The following table contains calculated values of density of states near the Fermi level and Grüneisen parameter for 7 crystals of space group P6/mmm. The calculations were carried out in VASP with PBEsol.

```
crystal  DOS within 0.2 eV of the Fermi level (states/eV per atom)  Grüneisen parameter at 300 K
NiSn                                                          0.62                           1.9
YCo3B2                                                        0.56                           1.6
TaGa2                                                         0.49                           2.1
SrGa2                                                         0.45                           1.3
LaZn5                                                         0.39                           1.9
CaZn5                                                         0.33                           1.9
NbB2                                                          0.33                           1.7
```

The Grüneisen parameter does not follow the density of states near the Fermi level in any clear way for the crystals listed here.